Here we look at 9 sheets that contain sulfur. For each one, the density of states near the Fermi level and work function were computed with LDA, using SIESTA 5.4.2, and the results are collected in the table. The geometry of each crystal comes from an earlier relaxation with PBE+D3(BJ), a separate method.

| crystal | form | DOS within 0.2 eV of the Fermi level (states/eV per atom) | work function (eV) |
|---|---|---|---|
| NbMo2S6 | 2 layers | 0.4 | 6.2 |
| Ta2PdSe2S4 | 2 layers | 0.2 | 5.7 |
| ZrMoS4 | single layer | 0.6 | 6.3 |
| NbS2 | 5 layers | 0.9 | 6.3 |
| Nb2CS2 | 2 layers | 0.3 | 5.8 |
| HfTeS | 3 layers | 0.2 | 5.0 |
| Ta4MoS10 | single layer | 0.5 | 6.1 |
| Nb2PdS6 | 2 layers | 0.2 | 5.7 |
| WMoTe2S2 | 2 layers | 0.3 | 5.1 |

In this table, work function and density of states near the Fermi level tend to move in the same direction, with a larger work function in most cases pairing with a higher density of states near the Fermi level. Ta2PdSe2S4 and WMoTe2S2 run against this tendency. Ta2PdSe2S4 has the larger work function of the two (5.7 eV and 5.1 eV), while its density of states near the Fermi level is lower (0.2 states/eV per atom and 0.3 states/eV per atom).